For 9 films that contain arsenic, the table gives band gap, ionisation energy and electron affinity as calculated with PBEsol in GPAW. The crystal structures come from an earlier relaxation with PBE.

| crystal | crystal structure | film | band gap (eV) | ionisation energy (eV) | electron affinity (eV) |
|---|---|---|---|---|---|
| AlIn2As3(010) | Cc | 19.2 Å | 0.665 | 4.93 | 4.26 |
| Ga2InAs3(010) | Imm2 | 12.5 Å | 0.702 | 4.84 | 4.13 |
| AlAs(110) | – | 10 Å, As at the surface | 0.754 | 5.36 | 4.61 |
| Al10Ga5As9P6(100) | – | 10 Å, P at the surface | 0.788 | 5.35 | 4.56 |
| GaIn2Sb2As(010) | Cm | 9.0 Å | 0.853 | 4.64 | 3.79 |
| AlInSbAs(11-20) | R3m | 8.8 Å | 0.896 | 4.99 | 4.09 |
| GaAs(10-10) | wurtzite | 7.0 Å | 1.080 | 5.04 | 3.96 |
| Ga2InAsP2(100) | Imm2 | 8.1 Å | 1.190 | 5.17 | 3.98 |
| Al4GaAs2P3(100) | Imm2 | 7.9 Å | 1.278 | 5.55 | 4.27 |

The largest electron affinity in the table belongs to AlAs(110), 4.61 eV, the smallest to GaIn2Sb2As(010), 3.79 eV. A higher ionisation energy tends to go with a larger electron affinity. Exceptions exist. For GaAs(10-10), the ionisation energy is 5.04 eV and the electron affinity 3.96 eV, for Ga2InAs3(010) they are 4.84 eV and 4.13 eV, so the ionisation energy of GaAs(10-10) is higher while its electron affinity is smaller. The mean electron affinity is 4.36 eV among the 5 crystals that contain aluminium and 3.96 eV among the rest.